## Crystals that contain magnesium: volume per atom and elastic constant C33

Calculations with MACE-MPA-0 in MACE supply the volume per atom and elastic constant C33 of 9 crystals that contain magnesium, which the following table sets side by side.

| crystal | volume per atom (Å³) | C33 (GPa) |
|---|---|---|
| MgCdGe2O6 (R3) | 10.903 | 237.9 |
| Mg2Zn2GeSn3O12 (R3) | 11.399 | 222.7 |
| LaMgPO (R-3m) | 19.601 | 198.1 |
| MgZn5O6 (P31m) | 12.361 | 194.9 |
| Mg5TeS4 (R-3m) | 19.320 | 126.9 |
| Mg2Co (P6_222) | 17.166 | 116.0 |
| Sr2Mg3As2O2 (I4/mmm) | 18.565 | 99.5 |
| Mg6TeSe3S2 (P3m1) | 26.942 | 74.9 |
| CaMg4Ta (P-6m2) | 24.016 | 49.9 |

Sort the crystals by volume per atom, and their elastic constants C33 mostly run the other way. The trend does not hold for LaMgPO and Mg2Co. The volume per atom of LaMgPO (19.601 Å³) exceeds that of Mg2Co (17.166 Å³), while the elastic constant C33 of LaMgPO (198.1 GPa) is higher than the 116.0 GPa of Mg2Co.